# Crystals that contain oxygen: calculated minimum direct gaps

Calculations with PBE in CP2K supply the minimum direct gaps of 10 crystals that contain oxygen, and the table collects the results. It should be kept in mind that the geometries come from a prior relaxation with PBEsol. The mean atomic mass given in the table is not a result of the calculations but follows directly from the chemical formula.

```
crystal             mean atomic mass (u)  minimum direct gap (eV)
K2TaNbO6 (Fm-3m)                   44.80                     1.80
ZnCdW2O8 (P2)                      56.12                     3.04
Al2CoO4 (spinel)                   25.27                     1.38
AlCuO2 (P6_3/mmc)                  30.63                     2.45
Hf2SiGeO8 (I-4)                    48.81                     4.70
SiO2 (P4_32_12)                    20.03                     5.49
Sr2GaSbO6 (P4/mbm)                 46.27                     0.85
ScZr2AuO6 (Pmm2)                   52.04                     1.80
SnO2 (Pccn)                        50.24                     0.50
ZrHf2TiO8 (Pm)                     52.01                     3.08
```

In this table, the mean atomic mass and the minimum direct gap show no clear relation to each other.